Overview of band gap, electron affinity and ionisation energy in films that contain sulfur

This page collects the band gap, electron affinity and ionisation energy of 8 films that contain sulfur, as calculated with LAK in VASP. The crystal structures were relaxed beforehand with PBEsol.

```
crystal,crystal structure,film,band gap (eV),electron affinity (eV),ionisation energy (eV)
PtS(101),P4_2/mmc,12.1 Å,0.84,4.7,5.537
Cd2SeS(11-20),P3m1,10.5 Å,2.21,4.0,6.235
Zn3HgS4(010),Cm,7.7 Å,2.64,3.7,6.381
AgPS3(010),C2/m,6.7 Å,2.25,3.7,5.970
Zn5TeSeS3(100),Imm2,3.9 Å,2.21,3.0,5.182
Na2BiSbS4(11-20),–,"8 Å, Sb at the surface",2.21,2.8,5.024
NaBiS2(11-20),–,"8 Å, Bi at the surface",2.21,2.8,4.984
Na2PS3(110),C2/m,11.1 Å,3.52,1.8,5.342
```

The ionisation energy is highest for Zn3HgS4(010) and lowest for NaBiS2(11-20), at 6.381 eV and 4.984 eV respectively. A larger electron affinity tends to go with a higher ionisation energy, although not in every case. Comparing PtS(101) and Zn3HgS4(010) shows an exception. The electron affinity is larger for PtS(101) (4.7 eV) than for Zn3HgS4(010) (3.7 eV). The ionisation energy, however, is lower for PtS(101) (5.537 eV) than for Zn3HgS4(010) (6.381 eV). The mean ionisation energy is 5.117 eV for the 3 crystals that contain sodium and 5.861 eV for all the others.